Table of density and volume per atom for crystals of space group C2/m that contain boron

We calculated the density and volume per atom of 12 crystals of space group C2/m that contain boron with r2SCAN, using VASP. The table collects the results. The column with the mean atomic mass needs no calculation. The formula fixes it.

```
crystal   density (g/cm³)  volume per atom (Å³)  mean atomic mass (u)
AlB5O               2.663                   8.6                 13.86
CaBAs               3.237                  21.5                 41.94
ScBN2               3.744                   9.3                 20.95
B2AsN               4.210                  10.9                 27.64
YScBN3              4.714                  11.0                 31.12
TiVB2               5.124                   9.8                 30.11
VMnAlB2             5.430                   9.4                 30.90
VCrB2               6.018                   8.6                 31.14
ScIn2BN4            6.434                  11.0                 42.68
CoNi2B3             7.403                   7.8                 34.79
Ta6WB7             13.415                  11.9                 96.09
Ir2B3              13.651                  10.1                 83.37
```

The density ranges from 2.663 g/cm³ for AlB5O up to 13.651 g/cm³ for Ir2B3. Crystals with a higher density mostly have a higher mean atomic mass too. CaBAs and TiVB2 are one counterexample. The density of TiVB2 (5.124 g/cm³) is higher than that of CaBAs (3.237 g/cm³), but the mean atomic mass of TiVB2 (30.11 u) is lower than that of CaBAs (41.94 u). The atoms of CaBAs are heavier, yet CaBAs is the less dense of the two. The reason is volume: each atom takes up 21.5 Å³ in CaBAs, against 9.8 Å³ in TiVB2. Density is mean atomic mass over volume per atom, so the extra room outweighs the extra mass.